**Table of band gap, ionisation energy and electron affinity for films that contain tellurium**

Calculations with PBEsol in GPAW 26.7.0 give the band gap, ionisation energy and electron affinity of the 8 films that contain tellurium shown in the table. The calculations use structures relaxed earlier with r2SCAN.

```
crystal,crystal structure,film,band gap (eV),ionisation energy (eV),electron affinity (eV)
MgCd2Te2Se(010),Cm,6.7 Å,1.84,5.6,3.76
Mg5Te3Se2(100),C2/m,9.2 Å,1.47,5.3,3.80
Hg3TeS2(11-20),P3m1,4.4 Å,1.40,5.3,3.92
Cd2TeSe(11-20),P3m1,8.9 Å,1.53,5.6,4.09
Cd4TeSeS2(010),Cm,8.6 Å,1.56,5.8,4.20
ZnHgTeSe(11-20),P3m1,8.6 Å,1.14,5.5,4.32
MgTe(110),rock salt,16.7 Å,0.35,4.8,4.48
ZnHg2Te3(010),Imm2,20.6 Å,0.37,5.0,4.60
```

The largest band gap, 1.84 eV, belongs to MgCd2Te2Se(010), the smallest, 0.35 eV, to MgTe(110). A larger band gap tends to go with a higher ionisation energy. The tendency does not hold for Mg5Te3Se2(100) and ZnHgTeSe(11-20): the band gap of Mg5Te3Se2(100) is larger (1.47 eV against 1.14 eV), while its ionisation energy is lower (5.3 eV against 5.5 eV).